## Computed maximum atomic spin moment and gap between filled and empty levels, point defects in crystals that contain silicon

For 8 point defects in crystals that contain silicon, maximum atomic spin moment and gap between filled and empty levels were calculated with PBE, using Quantum ESPRESSO. The results are collected below.

| crystal | crystal structure | defect | max. spin moment of an atom (μB) | gap between filled and empty levels (eV) |
|---|---|---|---|---|
| SiO2 | P4_12_12 | Si vacancy, cell of 23 atoms | 0.7 | 0.732 |
| HfSiO4 | F-43m | Ga-doped, cell of 24 atoms | 0.1 | 0.000 |
| Mg2SiGeN4 | Pc | Mg-on-Ge antisite, cell of 32 atoms | 0.2 | 0.000 |
| Si3N4 | P6_3/m | N vacancy (site 2 of 2), cell of 27 atoms | 0.1 | 0.000 |
| SiGeO4 | I-4 | Sb-doped, cell of 30 atoms | 0.1 | 0.216 |
| MgHfSi2O7 | C2 | Al-doped, cell of 33 atoms | 0.3 | 0.369 |
| Si3SnO8 | P2/m | 6.25% N | 0.5 | 0.383 |
| Si3GeO8 | C2 | Ag-doped, cell of 24 atoms | 0.1 | 0.000 |

Gap between filled and empty levels and maximum atomic spin moment mostly change together, with larger gaps between filled and empty levels going along with larger maximum atomic spin moments. The trend does not always hold. Sb-doped SiGeO4 has a larger gap between filled and empty levels than the Mg-on-Ge antisite in Mg2SiGeN4 (0.216 eV against 0.000 eV), yet its maximum atomic spin moment is smaller: 0.1 μB compared with 0.2 μB.